### Work function, density of states near the Fermi level and surface energy in a set of films that contain aluminium

Listed here are 17 films that contain aluminium with their work function, density of states near the Fermi level and surface energy, calculated at the PBEsol level using GPAW.

```
crystal          crystal structure    film  work function (eV)  DOS within 0.2 eV of the Fermi level (states/eV per atom)  surface energy (J/m²)
MgAl(10-10)                   R-3m   5.3 Å               3.947                                                       0.45                    0.8
AlCu(110)                   P4/mmm  10.0 Å               4.558                                                       0.29                    1.2
Al4NiHg(11-20)                R-3m   4.1 Å               4.333                                                       0.53                    1.2
Al4CuPt(110)                  Cmme   4.4 Å               4.449                                                       0.30                    1.3
Al2Cu3(001)                   C2/m  10.3 Å               4.491                                                       0.32                    1.5
Al4Ni3(001)                   C2/m   9.1 Å               4.507                                                       0.54                    1.6
Al2CoCu(010)                Pmn2_1   9.4 Å               4.365                                                       0.57                    1.7
Al2Co(11-20)             CdI2 type   5.5 Å               4.278                                                       0.90                    1.8
AlCo2Si2(11-20)              P-3m1   3.9 Å               4.911                                                       0.66                    1.9
Al4Co3(001)                   C2/m   9.0 Å               4.307                                                       1.06                    1.9
AlCoAg(100)                   I4mm   5.8 Å               4.300                                                       1.12                    1.9
AlNi(100)                     C2/m   5.3 Å               4.535                                                       0.71                    2.1
TaNb2Al9(001)                 Immm   5.7 Å               4.455                                                       0.69                    2.2
Al2CoIr(110)               Heusler   8.3 Å               5.024                                                       0.62                    2.2
TiAlW(001)                    Fmm2  14.0 Å               4.528                                                       1.11                    2.3
TiAl(001)                     C2/m  13.0 Å               3.849                                                       0.87                    2.4
Al4CoRh2Ru(110)               P4mm   4.2 Å               4.832                                                       1.06                    2.4
```

Crystals that contain copper, of which there are 4, average 1.4 J/m² in surface energy, while the others average 1.9 J/m². Crystals with a higher density of states near the Fermi level mostly have a higher surface energy as well. Al2Co(11-20) does not fit this tendency: its density of states near the Fermi level is higher than that of Al2CoIr(110) (0.90 states/eV per atom against 0.62 states/eV per atom), yet its surface energy is lower (1.8 J/m² against 2.2 J/m²).